The table lists the minimum direct gaps of 11 crystals that contain selenium, as calculated with HSE06@PBE in GPAW. The crystal structures were relaxed beforehand with r2SCAN. The mean atomic mass given in the table is derived from the formula, not from the calculations.

| crystal | structure | mean atomic mass (u) | minimum direct gap (eV) |
|---|---|---|---|
| Cd4SeS3 | P-43m | 78.10 | 1.76 |
| GeSeS | I2_12_12_1 | 61.22 | 2.94 |
| Sn4Se7S | C2 | 88.31 | 2.17 |
| Mg3HgSe2S2 | Pmm2 | 61.95 | 2.28 |
| HgPb3Se2S2 | Cm | 130.53 | 1.55 |
| Mg2CdWSe6 | Imm2 | 81.87 | 1.13 |
| Hg6TeSe3S2 | P2 | 136.01 | 1.19 |
| Au3AsSe3 | R3c | 128.96 | 1.89 |
| Zn4TeSeS2 | P3m1 | 66.53 | 1.11 |
| Zn4SeS3 | P-43m | 54.58 | 2.96 |
| Pb2TeSe | P4mm | 155.24 | 0.68 |

The largest minimum direct gap in the table is found for Zn4SeS3 (2.96 eV), the smallest for Pb2TeSe (0.68 eV). Where the minimum direct gap is larger, the mean atomic mass is, as a rule, lower. This tendency is not followed by Au3AsSe3 and Zn4TeSeS2. Although Au3AsSe3 has the larger minimum direct gap (1.89 eV against 1.11 eV), its mean atomic mass is higher (128.96 u against 66.53 u). A mean minimum direct gap of 0.99 eV is found for the 3 crystals that contain tellurium, compared with 2.08 eV for the remainder.